### Outward shift of the neighbours and maximum shift of a host atom of point defects in crystals that contain cobalt

The outward shift of the neighbours and maximum shift of a host atom shown below were not measured but calculated, with PET-OMat-S in UPET 0.3.1, for 13 point defects in crystals that contain cobalt.

```
crystal,crystal structure,defect,mean outward shift of neighbours (Å),max. shift of a host atom (Å)
EuAl9CoPd,P-6m2,"Co-on-Al antisite (10-fold site), cell of 24 atoms",-0.1,0.347
TaCo3,Cu3Au type,"Co-on-Ta antisite, cell of 32 atoms",-0.1,0.071
KIn9Co2,P6/mmm,"In vacancy (10-fold site), cell of 23 atoms",0.0,0.192
FeCo2WSb2,Pmma,"Co vacancy (next to 2 Fe, 5 Sb and 4 W), cell of 23 atoms",0.0,0.200
Al3CoNiIr,P4mm,"Co vacancy, cell of 23 atoms",0.0,0.055
MnCoNi6,P4/mmm,"Co vacancy, cell of 31 atoms",0.0,0.020
MnFe2Co6Si3,I4/mmm,"Mn-on-Co antisite (next to 2 Fe, 2 Mn and 4 Si), cell of 24 atoms",0.0,0.011
Fe2CoNi4Pd,Pmmm,"Ni-on-Fe antisite, cell of 32 atoms",0.0,0.021
CaCo2P2,I4/mmm,"Co-on-P antisite, cell of 25 atoms",0.0,0.092
Co2P,I4/mmm,"Co vacancy, +1.5% biaxial strain in the (001) plane, cell of 23 atoms",0.0,0.045
AlCo,R-3m,"Al-on-Co antisite, cell of 32 atoms",0.0,0.114
Al3CoNiRh,Immm,"Rh-on-Co antisite (site 2 of 2), cell of 24 atoms",0.1,0.056
MnCoF4,Cmm2,"Co vacancy, cell of 23 atoms",0.3,0.357
```

It is worth checking whether the maximum shift of a host atom and the outward shift of the neighbours are related, but in this table there is no clear connection between them. Among the crystals listed, 4 contain nickel. Their maximum shift of a host atom averages 0.038 Å, compared with 0.159 Å for the others. Of all the crystals listed, the Co vacancy in MnCoF4 has the largest maximum shift of a host atom (0.357 Å) and the Mn-on-Co antisite in MnFe2Co6Si3 the smallest (0.011 Å).